Using UPET 0.3.1 with PET-OMat-S, we computed the density and mean nearest-neighbour distance of 13 crystals of space group R3m. The table summarizes the results. The mean atomic mass column is taken from the formulas rather than computed.

```json
[
  {"crystal": "Si7Ge", "density (g/cm³)": 2.691, "mean nearest-neighbour distance (Å)": 2.371, "mean atomic mass (u)": 33.7},
  {"crystal": "Al4SiC2", "density (g/cm³)": 2.710, "mean nearest-neighbour distance (Å)": 2.135, "mean atomic mass (u)": 22.9},
  {"crystal": "SiC3", "density (g/cm³)": 3.250, "mean nearest-neighbour distance (Å)": 1.649, "mean atomic mass (u)": 16.0},
  {"crystal": "Al2Ga3As2P3", "density (g/cm³)": 3.826, "mean nearest-neighbour distance (Å)": 2.406, "mean atomic mass (u)": 50.6},
  {"crystal": "AlAgSe2", "density (g/cm³)": 4.681, "mean nearest-neighbour distance (Å)": 2.443, "mean atomic mass (u)": 73.2},
  {"crystal": "ZnCd3Se3S", "density (g/cm³)": 5.113, "mean nearest-neighbour distance (Å)": 2.512, "mean atomic mass (u)": 83.9},
  {"crystal": "Mg2Zn2HgTe5", "density (g/cm³)": 5.125, "mean nearest-neighbour distance (Å)": 2.744, "mean atomic mass (u)": 101.8},
  {"crystal": "CdRuP2", "density (g/cm³)": 5.401, "mean nearest-neighbour distance (Å)": 2.322, "mean atomic mass (u)": 68.9},
  {"crystal": "Ni2AsI", "density (g/cm³)": 6.235, "mean nearest-neighbour distance (Å)": 2.329, "mean atomic mass (u)": 79.8},
  {"crystal": "SrTiNi2Sb2", "density (g/cm³)": 6.364, "mean nearest-neighbour distance (Å)": 2.563, "mean atomic mass (u)": 82.7},
  {"crystal": "Hg2Pb3SeS4", "density (g/cm³)": 8.034, "mean nearest-neighbour distance (Å)": 2.917, "mean atomic mass (u)": 123.0},
  {"crystal": "Fe2CoNi2", "density (g/cm³)": 8.585, "mean nearest-neighbour distance (Å)": 2.501, "mean atomic mass (u)": 57.6},
  {"crystal": "PtGeTeS", "density (g/cm³)": 8.590, "mean nearest-neighbour distance (Å)": 2.660, "mean atomic mass (u)": 106.8}
]
```

Of all entries, Hg2Pb3SeS4 has the largest mean nearest-neighbour distance, at 2.917 Å, and SiC3 the smallest, at 1.649 Å. Looking across the table, mean nearest-neighbour distance and mean atomic mass mostly move together, a larger mean nearest-neighbour distance usually meaning a higher mean atomic mass.

Compare Fe2CoNi2 and Ni2AsI: Fe2CoNi2 has the larger mean nearest-neighbour distance, 2.501 Å against 2.329 Å, yet its mean atomic mass of 57.6 u is lower than the 79.8 u found for Ni2AsI. Another exception is Si7Ge. Compared with CdRuP2, it has a larger mean nearest-neighbour distance, 2.371 Å against 2.322 Å, yet a mean atomic mass that is lower, 33.7 u against 68.9 u. The mean nearest-neighbour distance of Si7Ge is 2.371 Å and that of Ni2AsI is 2.329 Å, nearly equal, but the mean atomic masses differ clearly, 33.7 u versus 79.8 u. Some of these crystals exist only on paper, and calculations like these cannot tell which ones can be made.